# Computed minimum optical phonon frequency, elastic constant C33 and elastic constant C11 of crystals that contain antimony

Listed below are 14 crystals that contain antimony together with their minimum optical phonon frequency, elastic constant C33 and elastic constant C11. These quantities were computed with MACE-MPA-0+D3(BJ), and the calculations were run in MACE 0.3.16.

| crystal | structure | min. optical phonon at Γ (cm⁻¹) | C33 (GPa) | C11 (GPa) |
|---|---|---|---|---|
| CuSbPI | P3m1 | 15.0 | 39.3 | 45 |
| ScGaIn2Sb4 | P3m1 | 15.5 | 84.6 | 62 |
| Ga4In3Sb4As3 | R3m | 21.8 | 99.9 | 88 |
| Bi2Sb2Te5Se | R3m | 22.5 | 45.1 | 69 |
| In6SbAs2P3 | P3m1 | 24.1 | 100.1 | 96 |
| In5SbAs2P2 | R3m | 25.3 | 99.0 | 92 |
| Zn2SbI | P3m1 | 26.2 | 30.8 | 52 |
| Al2Ga2InSb5 | R3m | 29.4 | 99.7 | 91 |
| InSbSe3 | R3m | 41.9 | 48.4 | 70 |
| Bi3SbSe6 | R-3m | 43.9 | 39.9 | 72 |
| Al5SbAs4 | R3m | 44.7 | 144.0 | 133 |
| Al2GaInSb4 | P-42m | 45.1 | 70.4 | 73 |
| BiSbSe3 | R3m | 49.0 | 39.0 | 71 |
| Sb2Te2S | R3m | 59.6 | 61.3 | 76 |

Of all the entries, Al5SbAs4 shows the highest elastic constant C33 (144.0 GPa), while Zn2SbI shows the lowest elastic constant C33 (30.8 GPa). The table shows a tendency for the elastic constant C33 to increase along with the elastic constant C11, such that crystals with a higher elastic constant C11 mostly have a higher elastic constant C33. One deviation concerns Bi3SbSe6 and ScGaIn2Sb4. The elastic constant C11 is higher for Bi3SbSe6, at 72 GPa against 62 GPa, but the elastic constant C33 of Bi3SbSe6, 39.9 GPa, is lower than that of ScGaIn2Sb4, 84.6 GPa. Among the crystals in the table, 4 contain arsenic. Their mean elastic constant C33 is 110.8 GPa, compared with 55.9 GPa for the remainder.